Density and mean nearest-neighbour distance of crystals of two elements

Values of density and mean nearest-neighbour distance were computed with SevenNet-l3i5+D3(BJ) in SevenNet for 10 crystals of two elements. They are listed below.

```
crystal,structure,density (g/cm³),mean nearest-neighbour distance (Å)
HS,P4_12_12,1.8,1.36
BN,wurtzite,3.5,1.56
WN2,P-6m2,12.3,1.64
Sc2O3,Ia-3,3.8,2.09
Hf3N4,Fd-3m,10.7,2.11
Y2O3,R-3c,5.1,2.24
GaSe,P6_3mc,5.0,2.46
GeAs,C2/m,5.4,2.47
MgSe,zinc blende,3.3,2.56
K2Se,antifluorite,2.4,3.29
```

No clear relation between the mean nearest-neighbour distance and the density can be seen in this table. Sc2O3 and Hf3N4 have nearly the same mean nearest-neighbour distance (2.09 Å and 2.11 Å) but clearly different densities (3.8 g/cm³ and 10.7 g/cm³).